Calculated density of states near the Fermi level, formation energy and volume per atom of crystals of three elements

Calculations with LDA, carried out in SIESTA, provided the density of states near the Fermi level, formation energy and volume per atom of the 18 crystals of three elements given in the table.

```
crystal   structure  DOS within 0.2 eV of the Fermi level (states/eV per atom)  formation energy (eV/atom)  volume per atom (Å³)
TaNbS5         I4mm                                                      0.439                      -0.622                  32.9
Re2Se3S        P3m1                                                      0.685                      -0.176                  18.2
PdAs2S6        C2/m                                                      0.247                      -0.220                  18.8
TaW2Mo       P4/mmm                                                      0.377                      -0.091                  15.7
ZrTaC2       P4/mmm                                                      0.281                      -0.856                  11.5
AgGeB      P6_3/mmc                                                      0.153                       0.579                  14.4
Li2CdSn     Heusler                                                      0.307                      -0.387                  17.1
V3Pt2Re3      P-6m2                                                      1.159                      -0.242                  13.8
TiCo2Mo        Cmmm                                                      1.024                      -0.186                  12.2
BaRh2As2     I4/mmm                                                      0.645                      -0.833                  20.4
SrFe2As2     I4/mmm                                                      0.553                      -0.622                  17.0
NbCo2Rh      P4/mmm                                                      0.882                      -0.333                  12.2
CoSnH3         Cmcm                                                      0.332                      -0.008                   9.4
ZrNbC          P2/m                                                      0.665                      -0.590                  14.9
Mo2SiC         R-3m                                                      0.723                      -0.159                  12.5
ZrNb3Si4         Pm                                                      0.512                      -0.723                  15.4
HfTeSe        P-6m2                                                      0.381                      -0.911                  25.6
WMoN2          Pmm2                                                      0.501                      -0.864                   9.9
```

A systematic dependence of the density of states near the Fermi level on the volume per atom cannot be identified from these data. The density of states near the Fermi level is highest for V3Pt2Re3 (1.159 states/eV per atom) and lowest for AgGeB (0.153 states/eV per atom).